### Films with (11-20) faces, with calculated surface energy and mean nearest-neighbour distance

Using UPET and PET-OMAD-S, the surface energy and mean nearest-neighbour distance were calculated for 12 films with (11-20) faces. The results are tabulated below.

```
crystal             crystal structure    film  surface energy (J/m²)  mean nearest-neighbour distance (Å)
VSiC2(11-20)                      R3m   9.3 Å                   2.33                                1.862
Al4SiC2(11-20)                   R-3m   5.3 Å                   1.42                                2.024
ZrHfN2(11-20)                   P-6m2   4.7 Å                   2.55                                2.086
Si2Ge3C(11-20)                   P3m1   3.7 Å                   0.81                                2.106
Nb2SbC(11-20)                P6_3/mmc   8.3 Å                   2.02                                2.315
Al2SbAs(11-20)                    R3m  10.6 Å                   0.62                                2.497
ZnCdTeSe(11-20)                   R3m   6.6 Å                   0.34                                2.497
InP(11-20)                   wurtzite   8.4 Å                   0.63                                2.516
MgHg2Te2S(11-20)                 P3m1   6.7 Å                   0.21                                2.596
Cd2Hg2Te3Se(11-20)                R3m   6.9 Å                   0.22                                2.708
CaMg2Bi2(11-20)                 P-3m1   7.2 Å                   0.59                                2.937
BaTl2(11-20)                 P6_3/mmc  10.5 Å                   0.56                                3.262
```

In general, the surface energy falls as the mean nearest-neighbour distance rises, though not in every case. BaTl2(11-20) and MgHg2Te2S(11-20) run counter to this tendency. BaTl2(11-20) has the larger mean nearest-neighbour distance of the two, 3.262 Å against 2.596 Å, but a higher surface energy, 0.56 J/m² against 0.21 J/m². A second departure is seen for CaMg2Bi2(11-20) relative to ZnCdTeSe(11-20): the mean nearest-neighbour distance of CaMg2Bi2(11-20) is larger, 2.937 Å versus 2.497 Å, whereas its surface energy is higher, 0.59 J/m² versus 0.34 J/m². For ZrHfN2(11-20) the mean nearest-neighbour distance is 2.086 Å and the surface energy 2.55 J/m². For Si2Ge3C(11-20) the values are 2.106 Å and 0.81 J/m², so only the surface energy differs appreciably. For the 3 entries that contain tellurium, the surface energy averages 0.26 J/m². The corresponding mean for the other entries is 1.28 J/m². The surface energy is highest for ZrHfN2(11-20) and lowest for MgHg2Te2S(11-20), with values of 2.55 J/m² and 0.21 J/m² respectively.